Calculated density, volume per atom and density of states near the Fermi level of crystals of space group Pmn2_1

For 13 crystals of space group Pmn2_1, the table gives density, volume per atom and density of states near the Fermi level. The values come from WC calculations that I run in SIESTA 5.4.2.

| crystal | density (g/cm³) | volume per atom (Å³) | DOS within 0.2 eV of the Fermi level (states/eV per atom) |
|---|---|---|---|
| FeHO2 | 5.407 | 6.822 | 0.46 |
| ZnNiB | 7.082 | 10.543 | 0.34 |
| NiPdB | 8.787 | 11.082 | 0.33 |
| CoNiSi2 | 6.146 | 11.738 | 0.35 |
| NiAuB | 12.467 | 11.830 | 0.18 |
| CoPtSi2 | 9.661 | 13.329 | 0.23 |
| HfNiSi2 | 8.767 | 13.890 | 0.30 |
| PdPtSi2 | 9.955 | 14.915 | 0.27 |
| NiPtGe2 | 11.067 | 14.969 | 0.33 |
| PdPtSiGe | 10.689 | 15.622 | 0.26 |
| GaPt2Sb | 13.411 | 18.005 | 0.27 |
| AlAuSeS | 7.158 | 19.426 | 0.20 |
| AlCuSe2 | 4.682 | 22.031 | 0.02 |

As a rule, though not a strict one, a crystal with a larger volume per atom has a lower density of states near the Fermi level. Against this tendency, GaPt2Sb has a larger volume per atom than NiAuB (18.005 Å³ against 11.830 Å³) and yet a higher density of states near the Fermi level (0.27 states/eV per atom against 0.18 states/eV per atom).

One more counterexample involves CoPtSi2 and NiPtGe2. For CoPtSi2 the volume per atom is 13.329 Å³, and for NiPtGe2 it is 14.969 Å³, so NiPtGe2 has the larger volume per atom, but the density of states near the Fermi level of NiPtGe2 (0.33 states/eV per atom) is higher than that of CoPtSi2 (0.23 states/eV per atom). Of the crystals in the table, 3 contain boron. Their mean volume per atom is 11.152 Å³, against 15.075 Å³ for the others.